**The volume per atom and net spin moment per atom of crystals that contain cobalt from calculation**

We calculated the volume per atom and net spin moment per atom of 11 crystals that contain cobalt with PBEsol in the unnamed code. The table collects the results.

```
crystal              volume per atom (Å³)  net moment per atom (μB)
FeCoPt2 (Cmmm)                       13.2                       1.4
Co4NiAg2Pt (P4/mmm)                  12.7                       1.0
NbCoCu (Imma)                        12.8                       0.1
Nb2Co2CuAg (Pmma)                    13.8                       0.2
FeCo (Imma)                          10.9                       2.2
MnCoPt6 (P4mm)                       14.3                       0.0
Sr4CoSbO8 (C2/m)                     13.5                       0.1
Co3Pd4Sn4 (P3m1)                     15.8                       0.0
Lu2FeCoC2 (Pmmm)                     13.8                       0.2
Al4CoAs4Se (R3m)                     21.8                       0.2
HfV3Co4 (Im-3m)                      12.6                       0.8
```

Al4CoAs4Se has the largest volume per atom in the table (21.8 Å³), and FeCo has the smallest volume per atom (10.9 Å³). Where the volume per atom is larger, the net spin moment per atom is mostly smaller. Compared with NbCoCu, Nb2Co2CuAg has the larger volume per atom (13.8 Å³ against 12.8 Å³), yet its net spin moment per atom is larger, at 0.2 μB against 0.1 μB. Likewise, Al4CoAs4Se has a larger volume per atom than Sr4CoSbO8 (21.8 Å³ vs. 13.5 Å³) but a larger net spin moment per atom (0.2 μB vs. 0.1 μB). The volume per atom of Co4NiAg2Pt (12.7 Å³) is close to that of NbCoCu (12.8 Å³), whereas their net spin moment per atom differs clearly, at 1.0 μB and 0.1 μB.